Results for crystals that contain sodium: minimum direct gaps

The table below covers 13 crystals that contain sodium. Its columns give the minimum direct gaps. None of these values was measured. They come from LDA calculations in SIESTA. Before these calculations, the structures had been relaxed with PBEsol. Mean atomic mass comes straight from the chemical formula, not from the calculations.

```
crystal,mean atomic mass (u),minimum direct gap (eV)
NaZnAs (P4/nmm),54.4,0.35
Na2Ga2Te3Se (Fmm2),80.9,0.44
NaZnP (P4/nmm),39.8,0.99
NaSbO3 (Pnma),38.5,1.29
Na2NbBiO6 (R3),44.4,1.49
NaLi5P2 (P3m1),15.0,1.62
NaNbO3 (P4/mbm),32.8,1.86
Na2TaNbO6 (R3),41.6,2.48
NaLi3H8N4 (I-4),6.7,2.64
Na2PS3 (C2/m),28.9,2.90
NaNbO3 (R3m),32.8,3.38
NaSi2N3 (Cmc2_1),20.2,4.45
Na2SO4 (Fddd),20.3,4.91
```

The mean atomic mass and the minimum direct gap mostly move in opposite directions here. Where the mean atomic mass is higher, the minimum direct gap is usually smaller. Compare NaNbO3 (R3m) with NaLi5P2. The mean atomic mass is 32.8 u for NaNbO3 (R3m) and 15.0 u for NaLi5P2. By the tendency, you would expect the opposite of what we find: the minimum direct gap of NaNbO3 (R3m) is larger, 3.38 eV against 1.62 eV. The same happens with Na2SO4 and NaLi3H8N4. Na2SO4 has a higher mean atomic mass than NaLi3H8N4 (20.3 u vs. 6.7 u). But the minimum direct gap of Na2SO4 is larger: 4.91 eV vs. 2.64 eV. Na2SO4 has the largest minimum direct gap in the table, at 4.91 eV. NaZnAs has the smallest minimum direct gap, at 0.35 eV.